Point defects in crystals that contain germanium: defect formation energy, outward shift of the neighbours, maximum gap near the Fermi level and maximum shift of a host atom

Collected here are 10 point defects in crystals that contain germanium together with their defect formation energy, outward shift of the neighbours, maximum gap near the Fermi level and maximum shift of a host atom, as calculated in Quantum ESPRESSO with PBE.

```
crystal,crystal structure,defect,defect formation energy (eV),mean outward shift of neighbours (Å),max. gap near the Fermi level (eV),max. shift of a host atom (Å)
SiGe5N8,F-43m,"Si-on-Ge antisite (4-fold site), cell of 28 atoms",-1.847,-0.1,1.714,0.08
Si5GeN8,I-4,"Ge-on-Si antisite (site 1 of 2), cell of 28 atoms",2.464,0.1,3.544,0.10
GeSn3O8,Cmmm,"O vacancy (site 3 of 3), cell of 23 atoms",3.753,-0.1,1.155,0.09
SiGe3O8,P2,"O vacancy (site 2 of 4), cell of 23 atoms",3.985,-0.1,1.580,0.32
ZnGeO3,R-3,"Zn-on-Ge antisite, cell of 40 atoms",4.109,0.1,1.900,0.15
Si3Ge3N8,P-6,"N vacancy (next to 1 Ge and 2 Si), cell of 27 atoms",4.203,-0.1,0.691,0.30
SiGeO4,P-42_1m,"O vacancy (next to 2 Ge and 1 Si), cell of 23 atoms",4.417,-0.2,2.816,0.62
Si2GeN4,P2_1/m,"Ge vacancy, cell of 27 atoms",8.719,0.1,2.575,0.15
Ga4GeO8,C2/m,"Ga vacancy (6-fold site), cell of 25 atoms",9.402,0.2,1.914,0.33
HfGeO4,Cmmm,"Ge vacancy, cell of 23 atoms",10.097,0.3,2.568,0.65
```

The defect formation energy and the maximum shift of a host atom largely go together: a higher defect formation energy usually comes with a larger maximum shift of a host atom. Not every pair fits, however. Compared with the O vacancy in SiGe3O8, the Ge vacancy in Si2GeN4 has the higher defect formation energy, 8.719 eV against 3.985 eV, and still its maximum shift of a host atom of 0.15 Å is smaller than the 0.32 Å of the O vacancy in SiGe3O8. A mean defect formation energy of 3.657 eV belongs to the 6 crystals that contain silicon, and one of 6.840 eV to all the others. At 10.097 eV, the defect formation energy of the Ge vacancy in HfGeO4 is the highest in the table. At the other end stands the Si-on-Ge antisite in SiGe5N8, whose defect formation energy of -1.847 eV is the lowest.